Table of density and formation energy for crystals that contain niobium

I computed the density and formation energy of 8 crystals that contain niobium at the rev-vdW-DF2 level with VASP 6.6.1, and the table below summarizes the values. The column with the mean atomic mass is determined by the formula of each crystal rather than by the calculations.

| crystal | structure | density (g/cm³) | formation energy (eV/atom) | mean atomic mass (u) |
|---|---|---|---|---|
| Nb2SeS3 | P3m1 | 4.98 | -1.1244 | 60.16 |
| Ta2NbReS8 | P3m1 | 6.55 | -1.0109 | 74.79 |
| HfNbSnSe6 | P3m1 | 6.58 | -0.8061 | 95.99 |
| Ta2NbReSe8 | P3m1 | 8.15 | -0.6541 | 106.07 |
| Nb4Te7Se | Pm | 7.09 | -0.4843 | 111.98 |
| NbWTe3S | P3m1 | 7.99 | -0.3880 | 115.27 |
| NbWTe4 | P-3m1 | 8.36 | -0.2353 | 131.19 |
| Ta2NbReTe8 | P3m1 | 8.69 | -0.2180 | 138.48 |

I obtain the highest formation energy for Ta2NbReTe8, with -0.2180 eV/atom, and the lowest for Nb2SeS3, with -1.1244 eV/atom. Sorting the crystals by mean atomic mass gives exactly the same order as sorting them by formation energy, without exception.